### Point defects in crystals that contain germanium compared by density of states near the Fermi level and defect formation energy

The 7 point defects in crystals that contain germanium in this table are compared by density of states near the Fermi level and defect formation energy. The calculations used PBE and were run in VASP.

<table>
<tr><th>crystal</th><th>crystal structure</th><th>defect</th><th>DOS within 0.4 eV of the Fermi level (states/eV per atom)</th><th>defect formation energy (eV)</th></tr>
<tr><td>Si3Ge3SnC</td><td>R3m</td><td>Si-on-C antisite, cell of 32 atoms</td><td>0.1</td><td>-0.859</td></tr>
<tr><td>Si4GeC3</td><td>Amm2</td><td>Ge-on-Si antisite (next to 2 C), cell of 32 atoms</td><td>0.1</td><td>1.036</td></tr>
<tr><td>BeGeAsP</td><td>Pm</td><td>Ge interstitial, cell of 33 atoms</td><td>0.2</td><td>2.923</td></tr>
<tr><td>Ge3C</td><td>P3m1</td><td>Ge vacancy (next to 3 C), cell of 35 atoms</td><td>0.2</td><td>0.956</td></tr>
<tr><td>TaGe2</td><td>P6_222</td><td>Ge-on-Ta antisite, cell of 27 atoms</td><td>0.3</td><td>3.388</td></tr>
<tr><td>Pd3PtGe4</td><td>Pm</td><td>Ge-on-Pt antisite, cell of 32 atoms</td><td>0.3</td><td>2.328</td></tr>
<tr><td>Nb3Ge</td><td>Pm-3n</td><td>Ge vacancy, cell of 31 atoms</td><td>1.1</td><td>4.300</td></tr>
</table>

There is a general tendency for the density of states near the Fermi level to be higher where the defect formation energy is higher. The tendency does not hold for the Ge-on-Si antisite in Si4GeC3 and the Ge vacancy in Ge3C. The defect formation energy of the Ge-on-Si antisite in Si4GeC3, 1.036 eV, is higher than that of the Ge vacancy in Ge3C, 0.956 eV, but its density of states near the Fermi level, 0.1 states/eV per atom, is lower than the 0.2 states/eV per atom of the Ge vacancy in Ge3C. The mean defect formation energy is 0.378 eV for the 3 crystals that contain carbon and 3.235 eV for all others.

The defects are neutral, and their energies refer to atoms exchanged with the pure elements.